The table lists maximum gap near the Fermi level and maximum atomic spin moment for 10 indium-doped crystals, calculated with PBE in VASP. Geometries come from an earlier relaxation with PBEsol.

| crystal | crystal structure | defect | max. gap near the Fermi level (eV) | max. spin moment of an atom (μB) |
|---|---|---|---|---|
| MnMoO4 | P2/c | In-doped, cell of 24 atoms | 0.29 | 4.175 |
| SrCaF4 | R-3m | In-doped, −1.5% biaxial strain in the (0001) plane, cell of 24 atoms | 3.88 | 0.493 |
| ScTaPb2O6 | Amm2 | In-doped, cell of 40 atoms | 1.12 | 0.399 |
| MgCdCl4 | I-4 | In-doped, cell of 30 atoms | 2.64 | 0.346 |
| Hf2GeO6 | C222 | In-doped, cell of 36 atoms | 4.14 | 0.144 |
| Ge2SiN4 | P1 | In-doped, cell of 28 atoms | 2.60 | 0.129 |
| Si2SnO6 | C2 | In-doped, cell of 36 atoms | 3.27 | 0.126 |
| Zn2SiO4 | I-42d | In-doped, cell of 28 atoms | 2.23 | 0.118 |
| ZrHf3O8 | Pmm2 | In-doped, cell of 24 atoms | 4.04 | 0.116 |
| ZnCdSn2O6 | R3 | In-doped, cell of 40 atoms | 1.22 | 0.073 |

No crystal in the table exceeds In-doped Hf2GeO6 in maximum gap near the Fermi level (4.14 eV), and none falls below In-doped MnMoO4 (0.29 eV). The table shows no clear relation between maximum gap near the Fermi level and maximum atomic spin moment.